What follows is a table of 11 crystals of space group P4/nmm with their shear modulus, elastic constant C11 and volume per atom. None of the values is measured. All were calculated at the PET-OMat-S level using UPET.

| crystal | shear modulus (GPa) | C11 (GPa) | volume per atom (Å³) |
|---|---|---|---|
| CeMgBiSb | 27 | 81 | 28.323 |
| ThSb2 | 28 | 117 | 29.866 |
| NaCdSb | 9 | 48 | 28.438 |
| ThAs2 | 37 | 155 | 24.271 |
| ZrSiS | 92 | 264 | 17.129 |
| ThBi2 | 24 | 97 | 32.549 |
| MnInGe | 41 | 91 | 17.806 |
| LaZn2SnAs | 7 | 72 | 22.694 |
| CuAuAs | 11 | 110 | 17.239 |
| NaEuInHg | 12 | 45 | 28.204 |
| TaMnP | 104 | 314 | 13.291 |

The shear modulus spans from 7 GPa for LaZn2SnAs up to 104 GPa for TaMnP. If we compare the elastic constant C11 with the shear modulus, we find that the two rise together for the most part. The tendency does not always hold. For CuAuAs the elastic constant C11 is 110 GPa, for CeMgBiSb it is 81 GPa. The shear modulus of CuAuAs is 11 GPa, which is lower than the 27 GPa of CeMgBiSb.